Change in volume per atom and density of states near the Fermi level of point defects in crystals that contain oxygen

The change in volume per atom and density of states near the Fermi level below were calculated for 12 point defects in crystals that contain oxygen with HISS, using the unnamed code.

| crystal | crystal structure | defect | change in volume (%) | DOS within 0.4 eV of the Fermi level (states/eV per atom) |
|---|---|---|---|---|
| Ca2CuO3 | Immm | Li-doped, cell of 30 atoms | -0.8 | 0.10 |
| Ba2Nb5O9 | P4/mmm | Ta-doped, cell of 32 atoms | 0.0 | 0.11 |
| Nb4O5 | P4_2/nmc | W-doped, cell of 36 atoms | -0.4 | 0.12 |
| Sr2RuO4 | I4/mmm | 12.5% Cl | 11.6 | 0.14 |
| MgCu2O3 | Pmmn | N-doped, cell of 48 atoms | 0.6 | 0.18 |
| RuO2 | Pa-3 | 12.5% Bi | 6.2 | 0.18 |
| IrO2 | rutile | 6.25% Se | -0.1 | 0.20 |
| SrCu2O3 | Cmmm | 5.56% F | 0.9 | 0.21 |
| Ti2O | CdI2 type | 25% N | 0.2 | 0.21 |
| CdO | rock salt | As-doped, cell of 32 atoms | 4.6 | 0.22 |
| NbO | Pm-3m | 4.17% W | -0.3 | 0.24 |
| Sc6In2O | Fm-3m | Pb-doped, cell of 36 atoms | 0.1 | 0.87 |

The highest density of states near the Fermi level belongs to Pb-doped Sc6In2O at 0.87 states/eV per atom, the lowest density of states near the Fermi level to Li-doped Ca2CuO3 at 0.10 states/eV per atom. The density of states near the Fermi level says little about the change in volume per atom in this set of crystals.